### Computed net spin moment per atom, volume per atom and density for a set of crystals that contain oxygen

The table below lists the net spin moment per atom, volume per atom and density of 12 crystals that contain oxygen, all calculated with mBEEF in VASP.

| crystal | structure | net moment per atom (μB) | volume per atom (Å³) | density (g/cm³) |
|---|---|---|---|---|
| VIrO4 | Cmmm | 0.139 | 10.30 | 8.251 |
| HfVO4 | P-42_1m | 0.167 | 11.08 | 7.331 |
| NiO | R-3m | 0.000 | 9.09 | 6.822 |
| SrRuO3 | I4/mcm | 0.400 | 12.22 | 6.431 |
| FeO | rock salt | 2.000 | 9.77 | 6.105 |
| SrEuTi2O6 | I-42m | 0.698 | 11.92 | 6.010 |
| Sr2ZrRuO6 | I4/m | 0.200 | 13.09 | 5.882 |
| CuSiO3 | R3c | 0.200 | 8.40 | 5.520 |
| MnAlCdAgO4 | I-4 | 0.625 | 13.83 | 5.496 |
| MgFe3O4 | Pm-3m | 1.500 | 9.73 | 5.459 |
| Mn2AlAgO4 | I-42m | 1.250 | 13.11 | 4.887 |
| MgFeO2 | P4/mmm | 1.000 | 9.59 | 4.856 |

Sorting the crystals by net spin moment per atom reveals a general tendency for the density to be lower where the net spin moment per atom is larger. Comparing FeO with MnAlCdAgO4 shows a departure from the tendency: FeO has the larger net spin moment per atom (2.000 μB versus 0.625 μB) but the higher density (6.105 g/cm³ versus 5.496 g/cm³). Another such case concerns SrEuTi2O6 and CuSiO3. Of the two, SrEuTi2O6 has the larger net spin moment per atom, 0.698 μB as opposed to 0.200 μB. Even so, its density is higher, with 6.010 g/cm³ for SrEuTi2O6 and 5.520 g/cm³ for CuSiO3. At 2.000 μB, the net spin moment per atom of FeO is largest among these crystals, and at 0.000 μB, that of NiO is smallest. The 3 crystals that contain iron have a mean net spin moment per atom of 1.500 μB, while the mean for the remaining crystals is 0.409 μB.